# Point defects in crystals that contain oxygen: distance to the site's neighbours and change in volume per atom

Below are 8 point defects in crystals that contain oxygen with their distance to the site's neighbours and change in volume per atom, all computed with MACE-MPA-0 using MACE 0.3.16.

| crystal | crystal structure | defect | mean distance to neighbours (Å) | change in volume (%) |
|---|---|---|---|---|
| Ba2CuTeO2 | P4/mmm | In-doped, cell of 24 atoms | 2.2183 | 4.0 |
| Sr2TaAlO6 | Fm-3m | S-doped, cell of 40 atoms | 2.2450 | 3.4 |
| Sr3V2O8 | R-3m | Nb-doped, cell of 26 atoms | 1.8617 | 2.8 |
| TiP2O7 | Pa-3 | Si-doped, cell of 40 atoms | 1.6263 | 0.5 |
| Sc2SO2 | P6_3/mmc | Hf-doped, cell of 30 atoms | 2.0979 | 0.4 |
| HfSiO | P4/nmm | N-doped, cell of 24 atoms | 2.3036 | 0.1 |
| ScInCdO4 | R3m | N-doped, cell of 28 atoms | 2.0141 | -0.2 |
| Zr3HfO8 | Amm2 | Nb-doped, cell of 24 atoms | 1.9251 | -1.5 |

The distance to the site's neighbours is largest for N-doped HfSiO (2.3036 Å) and smallest for Si-doped TiP2O7 (1.6263 Å). Here the change in volume per atom gives no clear indication of the distance to the site's neighbours.